Degree of spin polarisation near the Fermi level, net spin moment per atom and density of states near the Fermi level for a set of crystals that contain oxygen

For 10 crystals that contain oxygen, we calculated the degree of spin polarisation near the Fermi level, net spin moment per atom and density of states near the Fermi level with WC, using SIESTA, and collect the results in the following table. Before these calculations, the structures were relaxed with a different method, PBEsol. Unlike the other columns, the mean atomic mass does not come from the calculations but simply from the formula.

| crystal | structure | degree of spin polarisation (%) | net moment per atom (μB) | DOS within 0.2 eV of the Fermi level (states/eV per atom) | mean atomic mass (u) |
|---|---|---|---|---|---|
| CoHgPb2O4 | P4/mmm | 49.1 | 0.23 | 0.52 | 92.2 |
| FeHgPb2O4 | P4/mmm | 70.1 | 0.39 | 0.27 | 91.9 |
| RuPbO3 | I4/mcm | 33.9 | 0.24 | 0.64 | 71.3 |
| Sr2RuS2O2 | I4/mmm | 34.2 | 0.26 | 0.51 | 53.2 |
| Ba2TiRuO6 | P4/mmm | 18.2 | 0.08 | 0.37 | 52.0 |
| SrCaRu2O6 | Imm2 | 28.8 | 0.36 | 0.52 | 42.6 |
| YInFe2O6 | R32 | 69.3 | 0.60 | 0.52 | 41.1 |
| SrZrFe2O6 | P4/mmm | 59.4 | 0.46 | 0.48 | 38.7 |
| MnZnO2 | P-6m2 | 80.0 | 1.23 | 0.15 | 38.1 |
| Fe2O3 | R-3c | 96.6 | 0.40 | 0.79 | 31.9 |

At the two ends of the range in degree of spin polarisation near the Fermi level are Fe2O3, with 96.6 %, and Ba2TiRuO6, with 18.2 %. In most cases, a larger net spin moment per atom goes together with a higher degree of spin polarisation near the Fermi level.

SrCaRu2O6 is an exception to this trend: its net spin moment per atom is larger than that of CoHgPb2O4 (0.36 μB against 0.23 μB), yet its degree of spin polarisation near the Fermi level is lower (28.8 % against 49.1 %). The 4 crystals that contain ruthenium have a mean degree of spin polarisation near the Fermi level of 28.8 %, compared with 70.8 % for the remaining crystals.